The maximum atomic spin moment, band gap on the k-point mesh and volume per atom of crystals of space group P6_3/mmc that contain oxygen compared

Consider the 13 crystals of space group P6_3/mmc that contain oxygen in the table below, whose maximum atomic spin moment, band gap on the k-point mesh and volume per atom have been obtained from PBE+U calculations run in VASP. Zero stands for any gap under 0.1 eV.

```
crystal      max. spin moment of an atom (μB)  gap on the k-point mesh (eV)  volume per atom (Å³)
Cs4V2O7                                  0.00                           3.6                  25.4
Mg2CrGaO5                                3.04                           2.5                  11.3
BaSr3V2O9                                0.00                           2.1                  15.9
Ba3Cr2MoO9                               2.86                           2.1                  13.6
Ba3V2MnO9                                4.55                           1.6                  13.8
CrInCo2O5                                3.07                           1.0                  12.6
GaInCo2O5                                2.71                           0.9                  12.2
Zn2In2Co2O7                              2.71                           0.5                  13.2
SrEu2Ti3O9                               6.70                           0.5                  12.7
Ba3MnIr2O9                               4.52                           0.0                  14.3
Ni2AgAuO4                                1.57                           0.0                  12.0
Ni2CuAgO4                                1.55                           0.0                  11.5
CrGaHg4O7                                3.09                           0.0                  14.8
```

Sorting the crystals by band gap on the k-point mesh leaves the volume per atom scattered, so within this table the two are not clearly related. Among the crystals, 3 contain vanadium. Their mean volume per atom is 18.4 Å³, against 12.8 Å³ for the others. The volume per atom ranges from 11.3 Å³ for Mg2CrGaO5 up to 25.4 Å³ for Cs4V2O7.